## Crystals that contain lithium: band gaps

Calculations with PBE in SIESTA 5.4.2 give the band gaps of 13 crystals that contain lithium, collected in the table below. Mean atomic mass comes straight from the formula rather than from the calculations.

```
crystal              band gap (eV)  mean atomic mass (u)
BaLiBi (P-6m2)                 0.4                   118
LiCuPb (P6_3/mmc)              0.0                    93
LiAg2 (cubic Laves)            0.0                    74
LiBiS2 (R-3m)                  1.4                    70
Li2Ta2PbO7 (I4/mmm)            2.2                    58
Li3Au (P4/mmm)                 0.0                    54
LiTaO3 (P6_322)                3.1                    47
Li2Nb2PbO7 (I4/mmm)            1.5                    43
Li5Bi (R32)                    0.0                    41
Li2ZnGe (Cmcm)                 0.0                    38
LiCoO2 (P4/mmm)                0.0                    24
LiCuB2C2 (P-3m1)               0.8                    19
Li2S (antifluorite)            3.5                    15
```

Whatever connection there may be between band gap and mean atomic mass, it does not show up in these numbers.